For 14 films with (10-10) faces, the ionisation energy, minimum direct gap and electron affinity were calculated with HSEsol using VASP. The results are given in the table. All crystal structures were relaxed beforehand with PBEsol.

```
crystal            crystal structure                     film  ionisation energy (eV)  minimum direct gap (eV)  electron affinity (eV)
ScAl2Ga3N6(10-10)               P31m                   14.5 Å                     6.8                     3.58                   3.217
C(10-10)                    P6_3/mmc          4.3 Å, H-capped                     4.3                     3.42                   0.850
SnC(10-10)                    P6_3mc          6.2 Å, H-capped                     5.2                     3.10                   2.083
ZnSe(10-10)                 wurtzite                   13.8 Å                     6.3                     2.68                   3.651
ZnO(10-10)                  wurtzite                   11.2 Å                     7.0                     2.42                   4.616
Al6SeC3S2(10-10)                P31m                    5.2 Å                     5.0                     1.56                   3.442
Si(10-10)                   P6_3/mmc         16.6 Å, H-capped                     4.9                     1.21                   3.665
GaSb(10-10)                 wurtzite                   14.9 Å                     4.9                     1.18                   3.921
InSb(10-10)                        –  12 Å, Sb at the surface                     5.0                     1.16                   3.813
In3Sb2As(10-10)                    –  12 Å, As at the surface                     5.2                     1.07                   4.146
In3Sb2P(10-10)                     –   12 Å, P at the surface                     5.3                     0.95                   4.385
In3BiSb2(10-10)                    –  12 Å, Bi at the surface                     4.5                     0.93                   3.537
Pb3Te2Se(10-10)                P-3m1                   15.5 Å                     4.9                     0.91                   4.020
InN(10-10)                  wurtzite                   12.3 Å                     5.8                     0.88                   4.896
```

In general, the electron affinity is smaller where the minimum direct gap is larger. Compared with In3BiSb2(10-10), ZnO(10-10) has a larger minimum direct gap (2.42 eV against 0.93 eV) and nevertheless a larger electron affinity (4.616 eV against 3.537 eV). Among the listed crystals, the electron affinity is largest for InN(10-10) (4.896 eV) and smallest for C(10-10) (0.850 eV).